The numbers below are calculated, not measured. They give densities of states near the Fermi level for 16 crystals of three elements, from PBE runs in VASP 6.6.1. The structures were relaxed with PBE+D3(BJ) before these calculations. The mean atomic mass is not a result of the runs. It comes from the formula.

```
crystal	mean atomic mass (u)	DOS within 0.2 eV of the Fermi level (states/eV per atom)
Hf2P3I3 (Pm)	104	0.176
TaVS5 (Pmm2)	56	0.270
ZrVS4 (P-6m2)	45	0.326
NbWSe4 (P-6m2)	99	0.462
CuSnO2 (P4mm)	54	0.469
HfTeSe (P-3m1)	128	0.211
Al4Te3Se3 (P2/m)	73	0.175
NbW2S6 (Cm)	73	0.327
MoTeC (Cmc2_1)	79	0.526
NbTeSe (P6_3mc)	100	0.994
NbSeS (R3m)	68	0.878
WTeC (Cmc2_1)	108	0.488
SiPbAs2 (R3m)	96	0.143
PbSO (P4/nmm)	85	0.734
Ga4Te3Se3 (P2/m)	90	0.309
MoSO (P4/nmm)	48	0.563
```

I looked for a relation between density of states near the Fermi level and mean atomic mass. In this table there isn't a clear one. The 4 crystals that contain niobium have a mean density of states near the Fermi level of 0.665 states/eV per atom. The others average 0.366 states/eV per atom.

NbWSe4 and CuSnO2 are close in density of states near the Fermi level (0.462 states/eV per atom, 0.469 states/eV per atom) but not in mean atomic mass (99 u, 54 u). The density of states near the Fermi level ranges from 0.143 states/eV per atom for SiPbAs2 to 0.994 states/eV per atom for NbTeSe.